**Calculated mean nearest-neighbour distance, formation energy and density of crystals that contain yttrium**

This entry collects the mean nearest-neighbour distance, formation energy and density of 8 crystals that contain yttrium. The values are results of r2SCAN-L calculations performed with VASP 6.6.1.

```
crystal          mean nearest-neighbour distance (Å)  formation energy (eV/atom)  density (g/cm³)
Y3ZrN4 (Cmmm)                                  2.361                     -1.9327              6.2
Y3Mg2Al (P-3m1)                                3.187                     -0.2529              3.7
Y3TiN4 (Cmmm)                                  2.301                     -1.8026              5.9
YMg3 (Fm-3m)                                   3.137                     -0.0985              2.8
CsYSe2 (R-3m)                                  3.065                     -1.9354              4.9
Y3Mg2Zn (P-3m1)                                3.174                     -0.1848              4.1
Y3HfN4 (Cmmm)                                  2.340                     -1.9437              7.6
Y3Mg2Sn (P-3m1)                                3.171                     -0.3670              4.6
```

The density ranges from 2.8 g/cm³ for YMg3 to 7.6 g/cm³ for Y3HfN4. Crystals with a higher density tend, on the whole, to have a lower formation energy. An exception is found in Y3ZrN4 and CsYSe2. The density of Y3ZrN4 is higher (6.2 g/cm³ against 4.9 g/cm³), but its formation energy, at -1.9327 eV/atom, is higher than that of CsYSe2, at -1.9354 eV/atom.